The table collects PBEsol results from VASP for the density of states near the Fermi level and work function of 11 films with (10-10) faces that contain lanthanum.

| crystal | crystal structure | film | DOS within 0.2 eV of the Fermi level (states/eV per atom) | work function (eV) |
|---|---|---|---|---|
| SrLa(10-10) | – | 7 Å, La at the surface | 2.6 | 2.616 |
| LaZnNi(10-10) | P-62m | 12.3 Å | 0.8 | 2.772 |
| LaInPt(10-10) | P-62m | 19.8 Å | 0.8 | 2.949 |
| La(10-10) | – | 10 Å, La at the surface | 1.9 | 3.113 |
| LiLa2(10-10) | – | 10 Å, Li at the surface | 1.3 | 3.226 |
| La2Y(10-10) | – | 10 Å, Y at the surface | 2.0 | 3.326 |
| La2Sc(10-10) | – | 10 Å, Sc at the surface | 2.2 | 3.341 |
| La2CdPd4Pb(10-10) | P-3m1 | 4.0 Å | 0.8 | 3.345 |
| LaInPd2(10-10) | P6_3/mmc | 12.0 Å | 0.6 | 3.375 |
| LaZnPd2(10-10) | P6_3/mmc | 11.4 Å | 0.5 | 3.413 |
| Li7La3In2Bi6(10-10) | – | 12 Å, In at the surface | 0.4 | 4.564 |

The work function ranges from 2.616 eV for SrLa(10-10) to 4.564 eV for Li7La3In2Bi6(10-10). Crystals with a higher density of states near the Fermi level tend to have a smaller work function, although the trend is not strict. The tendency does not hold for La2Sc(10-10) and LaZnNi(10-10). With a density of states near the Fermi level of 2.2 states/eV per atom, La2Sc(10-10) exceeds LaZnNi(10-10) (0.8 states/eV per atom) in this respect, but its work function of 3.341 eV is larger than that of LaZnNi(10-10), which is 2.772 eV. Averaged over the 3 crystals that contain indium, the work function is 3.629 eV, compared with 3.144 eV for the rest.